Each row is one of 11 films with (001) faces that contain silicon. The columns give the density of states near the Fermi level and work function. These are calculated values, obtained with PBE in Quantum ESPRESSO 7.5. The crystal structures were relaxed with PBEsol before these calculations.

| crystal | crystal structure | film | DOS within 0.2 eV of the Fermi level (states/eV per atom) | work function (eV) |
|---|---|---|---|---|
| TiSiGe(001) | C2/c | 10.8 Å | 0.65 | 3.93 |
| TiSi2(001) | Cmcm | 10.7 Å | 0.32 | 4.41 |
| TiSi(001) | Pnma | 9.9 Å | 0.84 | 4.08 |
| TiSiSn(001) | – | 7 Å, Sn at the surface | 0.58 | 4.04 |
| MoSi2(001) | I4/mmm | 11.7 Å | 0.33 | 4.45 |
| Zr2Ti3Si10(001) | – | 11 Å, Zr at the surface | 0.48 | 3.33 |
| ZrSi(001) | Pnma | 10.6 Å | 0.69 | 3.87 |
| BaPtSi(001) | – | 10 Å, Pt at the surface | 0.53 | 3.01 |
| Ti3Ni2Si10(001) | – | 11 Å, Ni at the surface | 0.44 | 4.36 |
| Si(001) | I4_1/amd | 22.4 Å | 0.37 | 4.38 |
| Ni3PdSi4(001) | – | 11 Å, Pd at the surface | 0.34 | 4.51 |

In most cases, the work function is smaller where the density of states near the Fermi level is higher. This is a tendency, not a rule. Compare TiSi(001) and Zr2Ti3Si10(001). TiSi(001) has the higher density of states near the Fermi level, 0.84 states/eV per atom against 0.48 states/eV per atom. But its work function is larger, 4.08 eV against 3.33 eV. This also happens for TiSiGe(001) and BaPtSi(001). TiSiGe(001) has a higher density of states near the Fermi level than BaPtSi(001) (0.65 states/eV per atom vs. 0.53 states/eV per atom). Its work function is still larger than that of BaPtSi(001) (3.93 eV vs. 3.01 eV). Among these crystals, the density of states near the Fermi level of TiSi(001) is highest, at 0.84 states/eV per atom. The density of states near the Fermi level of TiSi2(001) is lowest, at 0.32 states/eV per atom.